Collected below are 12 crystals that contain oxygen and their maximum zone-centre phonon frequency without LO shift, longitudinal speed of sound and elastic constant C13, each value the result of a SevenNet-l3i5 calculation in SevenNet 0.13.0.

| crystal | structure | max. phonon at Γ, no LO shift (cm⁻¹) | longitudinal speed of sound (km/s) | C13 (GPa) |
|---|---|---|---|---|
| AlIrO4 | I4_1md | 791.6 | 7.014 | 169 |
| ZrZnO3 | R3c | 706.7 | 6.325 | 98 |
| Ba2SrHf3O9 | P4/mmm | 748.0 | 6.055 | 81 |
| SrHf2SnO6 | P4/mmm | 729.1 | 5.928 | 84 |
| Mn2ZnCdO4 | P4/mmm | 466.2 | 5.863 | 128 |
| ZnO | P6_3mc | 527.9 | 5.858 | 94 |
| ZnCdCu2O4 | P4/mmm | 561.8 | 5.613 | 131 |
| GaInCu2O5 | P6_3/mmc | 550.2 | 5.477 | 122 |
| LaTiBiO6 | P312 | 611.5 | 5.316 | 81 |
| CuBiO3 | R-3c | 496.9 | 4.255 | 69 |
| NaAgO | P4/mmm | 484.7 | 4.195 | 25 |
| Sr4Sb2O | I4/mmm | 288.5 | 3.656 | 24 |

As a rule, longitudinal speed of sound and elastic constant C13 rise together in this table. Not every pair fits. With a longitudinal speed of sound of 6.055 km/s, Ba2SrHf3O9 is ahead of GaInCu2O5 at 5.477 km/s, but its elastic constant C13 of 81 GPa is lower than the 122 GPa of GaInCu2O5. Also at odds with the tendency are ZrZnO3 and ZnCdCu2O4. Of the two, ZrZnO3 has the higher longitudinal speed of sound, at 6.325 km/s against 5.613 km/s for ZnCdCu2O4, and yet its elastic constant C13 of 98 GPa is lower than the 131 GPa of ZnCdCu2O4.